Crystals that contain sodium and their calculated band gap, maximum zone-centre phonon frequency without LO shift and mean nearest-neighbour distance

Unnamed-code calculations at the PBEsol+D4 level were carried out for 6 crystals that contain sodium, and the resulting band gap, maximum zone-centre phonon frequency without LO shift and mean nearest-neighbour distance are tabulated below. With PBEsol+D4, band gaps are usually obtained smaller than those measured.

| crystal | band gap (eV) | max. phonon at Γ, no LO shift (cm⁻¹) | mean nearest-neighbour distance (Å) |
|---|---|---|---|
| Na3Bi (P6_3/mmc) | 0.0 | 187.0 | 3.1495 |
| Na3Sb (P6_3/mmc) | 0.5 | 202.2 | 3.0897 |
| Na3As (P6_3/mmc) | 0.2 | 214.5 | 2.9248 |
| KNa2AgO2 (I4mm) | 1.8 | 539.4 | 2.1875 |
| KNa2AuO2 (I4mm) | 2.0 | 589.9 | 2.1852 |
| KNa2LiO2 (I4mm) | 1.8 | 863.3 | 2.1135 |

Among the crystals listed, Na3Bi has the largest mean nearest-neighbour distance, at 3.1495 Å, and KNa2LiO2 the smallest, at 2.1135 Å. Sorting by maximum zone-centre phonon frequency without LO shift gives the order by mean nearest-neighbour distance reversed, with no crystal out of place. A steady rise of the mean nearest-neighbour distance is observed down the group in the series Na3As 2.9248 Å, Na3Sb 3.0897 Å, Na3Bi 3.1495 Å, in which only one element is changed.